### Computed minimum optical phonon frequency, formation energy, lattice parameter a and maximum zone-centre phonon frequency without LO shift for crystals with the Heusler structure that contain palladium

This table holds minimum optical phonon frequency, formation energy, lattice parameter a and maximum zone-centre phonon frequency without LO shift for 10 crystals with the Heusler structure that contain palladium. The calculations used PBEsol as implemented in VASP 6.6.1.

| crystal | min. optical phonon at Γ (cm⁻¹) | formation energy (eV/atom) | a (Å) | max. phonon at Γ, no LO shift (cm⁻¹) |
|---|---|---|---|---|
| HfGaPd2 | 87.08 | -0.759 | 6.3347 | 151.57 |
| TiPd2Sn | 89.43 | -0.639 | 6.3799 | 179.77 |
| Ag2PdSn | 104.80 | -0.106 | 6.5202 | 157.39 |
| TiPd2Ir | 107.93 | -0.233 | 6.1787 | 135.23 |
| TiHgPd2 | 114.99 | -0.412 | 6.3528 | 178.41 |
| LiPd2Ge | 130.02 | -0.620 | 5.9897 | 406.41 |
| MgZn2Pd | 136.51 | -0.366 | 6.1757 | 272.67 |
| CuAgPd2 | 144.37 | 0.000 | 6.1299 | 206.02 |
| LiGaPd2 | 146.91 | -0.700 | 5.9684 | 418.30 |
| LiGa2Pd | 147.40 | -0.548 | 6.0845 | 357.57 |

In most cases, the crystal with the higher minimum optical phonon frequency has the smaller lattice parameter a. Not all crystals follow this. Ag2PdSn has a higher minimum optical phonon frequency than HfGaPd2, 104.80 cm⁻¹ against 87.08 cm⁻¹. Its lattice parameter a, 6.5202 Å, is still larger than the 6.3347 Å of HfGaPd2.